**Results for crystals that contain lead: Fermi velocity and density of states near the Fermi level**

We calculated the Fermi velocity and density of states near the Fermi level of 9 crystals that contain lead with PBEsol, using FLEUR MaX-R8.1. The values are collected below. All calculations start from structures relaxed with PBE. The column for mean atomic mass is taken from the formula of each crystal rather than calculated.

| crystal | structure | mean Fermi velocity (×10⁵ m/s) | DOS within 0.2 eV of the Fermi level (states/eV per atom) | mean atomic mass (u) |
|---|---|---|---|---|
| GePb | I-4m2 | 11.22 | 0.6 | 139.9 |
| SiPb | I-4m2 | 11.51 | 0.5 | 117.6 |
| Na2CdPb | F-43m | 6.89 | 0.2 | 91.4 |
| BaPb | Cmcm | 3.78 | 0.4 | 172.3 |
| PdPtPbSb | P3m1 | 7.36 | 0.5 | 157.6 |
| GePb3 | P-4m2 | 6.02 | 0.3 | 173.6 |
| Zn2SnPb | Pm | 11.18 | 0.4 | 114.2 |
| SiPb | CsCl type | 12.03 | 0.6 | 117.6 |
| ZnPb | CsCl type | 12.00 | 0.5 | 136.3 |

The Fermi velocity and the density of states near the Fermi level tend to rise together: where the Fermi velocity is higher, the density of states near the Fermi level is usually higher. Compare Na2CdPb and BaPb: the Fermi velocity of Na2CdPb is higher (6.89 ×10⁵ m/s against 3.78 ×10⁵ m/s), while its density of states near the Fermi level of 0.2 states/eV per atom is lower than the 0.4 states/eV per atom of BaPb.

The Fermi velocity hardly separates GePb (11.22 ×10⁵ m/s) from Zn2SnPb (11.18 ×10⁵ m/s). The density of states near the Fermi level does, at 0.6 states/eV per atom against 0.4 states/eV per atom. At the two ends of the Fermi velocity range are SiPb (CsCl type), with 12.03 ×10⁵ m/s, and BaPb, with 3.78 ×10⁵ m/s.